Below are the maximum gap near the Fermi level and maximum atomic spin moment of 13 scandium-doped crystals that contain oxygen. Every value was computed with PBEsol using VASP.

```
crystal,crystal structure,defect,max. gap near the Fermi level (eV),max. spin moment of an atom (μB)
MgTiB2O6,R-3,"Sc-doped, cell of 40 atoms",2.8,0.057
SnSO,P2_13,"Sc-doped, cell of 24 atoms",0.6,0.066
ZrHfO4,I-4m2,"Sc-doped, cell of 30 atoms",4.0,0.080
CaH2CClO3,C2/m,"Sc-doped, cell of 32 atoms",3.0,0.129
HfTiO4,Pmc2_1,"Sc-doped, cell of 24 atoms",3.0,0.160
ZrTiO4,I-4m2,"Sc-doped, −1% biaxial strain in the (001) plane, cell of 30 atoms",2.6,0.175
CeZr3O8,Amm2,"Sc-doped, cell of 24 atoms",1.8,0.181
CaTiSiO5,C2/c,"Sc-doped, cell of 32 atoms",3.2,0.239
CaMoO4,I4_1/a,"Sc-doped, cell of 48 atoms",3.1,0.276
LiTaO3,R3c,"Sc-doped, cell of 70 atoms",3.6,0.315
SrO2,Cmcm,"Sc-doped, cell of 48 atoms",2.1,0.512
CuCrO2,C2/m,"Sc-doped, cell of 32 atoms",1.2,2.686
AlFeBi2O6,R3,"Sc-doped, cell of 40 atoms",0.8,3.944
```

The table shows no clear relationship between the maximum atomic spin moment and the maximum gap near the Fermi level. Sc-doped AlFeBi2O6 has the largest maximum atomic spin moment in the table, at 3.944 μB, while Sc-doped MgTiB2O6 has the smallest maximum atomic spin moment, at 0.057 μB.